## Data on crystals of space group R-3: elastic constant C13, shear modulus, maximum zone-centre phonon frequency without LO shift and minimum optical phonon frequency

The following data cover 12 crystals of space group R-3. Their elastic constant C13, shear modulus, maximum zone-centre phonon frequency without LO shift and minimum optical phonon frequency were calculated with r2SCAN, using the unnamed code.

| crystal | C13 (GPa) | shear modulus (GPa) | max. phonon at Γ, no LO shift (cm⁻¹) | min. optical phonon at Γ (cm⁻¹) |
|---|---|---|---|---|
| MgSiO3 | 81 | 134.4 | 797.10 | 289.38 |
| MgTiO3 | 91 | 95.2 | 717.00 | 226.77 |
| LiNbO3 | 19 | 40.8 | 789.94 | 173.67 |
| ZnGeO3 | 104 | 62.5 | 707.99 | 132.44 |
| MgSnO3 | 85 | 84.7 | 639.94 | 159.65 |
| Al3GaO6 | 80 | 127.6 | 742.14 | 178.63 |
| ScAl3O6 | 75 | 123.5 | 732.17 | 182.52 |
| MnCoF6 | 32 | 35.2 | 580.48 | 130.19 |
| MnNiF6 | 36 | 40.7 | 600.64 | 142.65 |
| MgGeO3 | 86 | 107.9 | 713.75 | 204.34 |
| Al3InO6 | 75 | 114.9 | 731.41 | 131.89 |
| Al6Ru | 69 | 76.3 | 402.92 | 148.38 |

At 134.4 GPa, the shear modulus of MgSiO3 is the highest in the table. The shear modulus of MnCoF6, at 35.2 GPa, is the lowest. Where the shear modulus is higher, the maximum zone-centre phonon frequency without LO shift is generally higher too.

One departure from the tendency involves MgGeO3 and LiNbO3. Although MgGeO3 has the higher shear modulus of the two, at 107.9 GPa against 40.8 GPa, its maximum zone-centre phonon frequency without LO shift of 713.75 cm⁻¹ is lower than the 789.94 cm⁻¹ of LiNbO3. Compare LiNbO3 and MnNiF6: the shear modulus differs little (40.8 GPa against 40.7 GPa), while the maximum zone-centre phonon frequency without LO shift differs markedly (789.94 cm⁻¹ against 600.64 cm⁻¹).